Calculated volume per atom and density of crystals of two elements

We calculated the volume per atom and density of 10 crystals of two elements with PBEsol, using JDFTx 1.7.0, and collected the results in the table. Mean atomic masses were taken from the formulas, not from the calculations.

```
crystal	structure	volume per atom (Å³)	mean atomic mass (u)	density (g/cm³)
WS2	P6_3/mmc	18.05	82.7	7.604
TaS2	CdI2 type	18.87	81.7	7.189
TiTe2	CdI2 type	25.57	101.0	6.560
HgI2	Cmc2_1	40.09	151.5	6.274
AlNi	CsCl type	11.69	42.8	6.085
AlFe	CsCl type	11.42	41.4	6.022
MnI2	CdI2 type	33.63	102.9	5.081
CrBr2	C2/m	28.00	70.6	4.187
MgBr2	CdI2 type	27.53	61.4	3.702
CaC2	I4/mmm	15.44	21.4	2.298
```

The volume per atom ranges from 11.42 Å³ for AlFe up to 40.09 Å³ for HgI2. As a rule, the larger the volume per atom, the higher the mean atomic mass, though not without exceptions. Not every pair follows this. For MgBr2 and WS2 the volume per atom is 27.53 Å³ and 18.05 Å³, and the mean atomic mass is 61.4 u and 82.7 u, so MgBr2 has the larger volume per atom but the lower mean atomic mass.